### Table of surface energy, ionisation energy, band gap and mean nearest-neighbour distance: films with (11-20) faces

The table lists surface energy, ionisation energy, band gap and mean nearest-neighbour distance for 8 films with (11-20) faces. All values were calculated with PBE+D3(BJ) in SIESTA 5.4.2.

<table>
<tr><th>crystal</th><th>crystal structure</th><th>film</th><th>surface energy (J/m²)</th><th>ionisation energy (eV)</th><th>band gap (eV)</th><th>mean nearest-neighbour distance (Å)</th></tr>
<tr><td>ZnCdO2(11-20)</td><td>R3m</td><td>10.1 Å</td><td>1.048</td><td>5.53</td><td>0.8</td><td>2.0044</td></tr>
<tr><td>GaInSb2(11-20)</td><td>P3m1</td><td>8.9 Å</td><td>0.515</td><td>4.61</td><td>1.0</td><td>2.7224</td></tr>
<tr><td>Al2PN(11-20)</td><td>R3m</td><td>6.9 Å</td><td>0.890</td><td>5.14</td><td>1.4</td><td>1.9856</td></tr>
<tr><td>ZnCdTe2(11-20)</td><td>R3m</td><td>6.8 Å</td><td>0.461</td><td>5.12</td><td>1.8</td><td>2.6909</td></tr>
<tr><td>HgCdTe2(11-20)</td><td>R3m</td><td>4.6 Å</td><td>0.359</td><td>5.12</td><td>1.9</td><td>2.7889</td></tr>
<tr><td>Cd2SeS(11-20)</td><td>P3m1</td><td>6.4 Å</td><td>0.500</td><td>5.96</td><td>2.0</td><td>2.5512</td></tr>
<tr><td>CdSe(11-20)</td><td>wurtzite</td><td>4.3 Å</td><td>0.409</td><td>6.00</td><td>2.3</td><td>2.6207</td></tr>
<tr><td>KCaCO3F(11-20)</td><td>P-6m2</td><td>7.6 Å</td><td>0.699</td><td>5.52</td><td>4.2</td><td>1.7851</td></tr>
</table>

The surface energy ranges from 0.359 J/m² for HgCdTe2(11-20) to 1.048 J/m² for ZnCdO2(11-20). Sorting by surface energy brings out an inverse trend. A higher surface energy generally means a smaller mean nearest-neighbour distance. ZnCdO2(11-20) and KCaCO3F(11-20) go against this. ZnCdO2(11-20) has the higher surface energy (1.048 J/m² against 0.699 J/m²), yet its mean nearest-neighbour distance is larger: 2.0044 Å against 1.7851 Å. Also against the tendency: GaInSb2(11-20) has a higher surface energy than CdSe(11-20) (0.515 J/m² and 0.409 J/m²), while its mean nearest-neighbour distance is larger (2.7224 Å and 2.6207 Å).